This table covers 12 crystals of space group I4_1/amd. For each, it gives the minimum optical phonon frequency and volume per atom, calculated with LDA in CP2K.

| crystal | min. optical phonon at Γ (cm⁻¹) | volume per atom (Å³) |
|---|---|---|
| Bi | 42.73 | 31.858 |
| Sn | 48.14 | 26.034 |
| ZrO2 | 98.38 | 13.885 |
| SnO2 | 149.31 | 13.290 |
| ScSbO4 | 52.78 | 12.597 |
| YScN2 | 40.72 | 12.461 |
| Ti2N | 221.71 | 12.045 |
| YGaN2 | -247.03 | 11.989 |
| YPO4 | 98.84 | 11.504 |
| TiO2 | 151.58 | 11.029 |
| GeO2 | 197.87 | 10.122 |
| ScNO4 | 33.68 | 9.098 |

The minimum optical phonon frequency does not follow the volume per atom in any clear way here. On average, the volume per atom is 11.646 Å³ for the 7 crystals that contain oxygen. For the rest, it is 18.877 Å³. The volume per atom is largest for Bi, at 31.858 Å³, and smallest for ScNO4, at 9.098 Å³. Ti2N and YGaN2 have nearly the same volume per atom, 12.045 Å³ and 11.989 Å³. Their minimum optical phonon frequencies differ clearly: 221.71 cm⁻¹ and -247.03 cm⁻¹.

The table lists phonon frequencies. A negative value stands for an imaginary frequency. Such a mode shows that the structure is unstable in this form.